For each of 8 films with (110) faces, the table gives the mean nearest-neighbour distance and surface energy as calculated with PET-OMat-S in UPET.

\begin{tabular}{lrrrr}
\hline
crystal & crystal structure & film & mean nearest-neighbour distance (Å) & surface energy (J/m²) \\
\hline
BN(110) & zinc blende & 6.4 Å & 1.5106 & 2.8 \\
Mn(110) & fcc & 16.1 Å & 2.5041 & 2.8 \\
TiMoN(110) & I4\_1md & 7.4 Å & 1.9915 & 2.4 \\
Ni3Pt(110) & P4/mmm & 7.4 Å & 2.4480 & 2.2 \\
GeN2(110) & Pa-3 & 9.9 Å & 1.6027 & 2.0 \\
CuAuPtRu(110) & Pmm2 & 6.7 Å & 2.6258 & 1.4 \\
Ca2LiMg(110) & Heusler & 5.6 Å & 3.2607 & 0.4 \\
NaCl(110) & rock salt & 8.0 Å & 2.7289 & 0.3 \\
\hline
\end{tabular}

As a tendency, a larger mean nearest-neighbour distance goes with a lower surface energy. Mn(110) and GeN2(110) run against this: Mn(110) has the larger mean nearest-neighbour distance (2.5041 Å against 1.6027 Å), yet its surface energy is higher, 2.8 J/m² against 2.0 J/m². Averaged over the 3 crystals that contain nitrogen, the surface energy is 2.4 J/m². The remaining crystals average 1.4 J/m².